Formation energy, bulk modulus and elastic constant C11 of crystals of four elements

For 12 crystals of four elements I calculated the formation energy, bulk modulus and elastic constant C11 with PET-OMAD-S, using UPET 0.3.1, and collected the results below.

```
crystal             formation energy (eV/atom)  bulk modulus (GPa)  C11 (GPa)
ScZnInC2 (P-4m2)                         0.521                  97      172.9
CdAg2GeTe4 (I-42m)                      −0.095                  45       58.9
TaW2Mo3N6 (P3m1)                        −0.364                 254      278.5
ZrVWC3 (P3m1)                           −0.455                 285      502.4
TaW4CN4 (P-6m2)                         −0.528                 356      565.5
ZrTa3Al2C2 (P3m1)                       −0.622                 165      294.4
CsSn2PCl6 (P4/mmm)                      −0.622                  27       62.6
La2Sc2SiSn (I4mm)                       −0.624                  61      134.3
ZnCd5SeS5 (P3m1)                        −0.627                  60       82.7
Zn4TeSeS2 (I-42m)                       −0.647                  64       88.5
HfWCN (P3m1)                            −0.733                 286      523.1
ScAlGa2N4 (P3m1)                        −1.073                 172      293.4
```

- TaW4CN4 has the highest elastic constant C11 in the table at 565.5 GPa, and CdAg2GeTe4 the lowest at 58.9 GPa.
- Bulk modulus and elastic constant C11 tend to move together here. The crystals with a higher bulk modulus mostly show a higher elastic constant C11.
- This does not hold for TaW2Mo3N6 and ZrTa3Al2C2, though: the bulk modulus of TaW2Mo3N6 is higher (254 GPa compared with 165 GPa), yet its elastic constant C11 is lower than that of ZrTa3Al2C2 (278.5 GPa compared with 294.4 GPa).
- The 4 crystals that contain tungsten have a mean elastic constant C11 of 467.4 GPa, the others one of 148.5 GPa.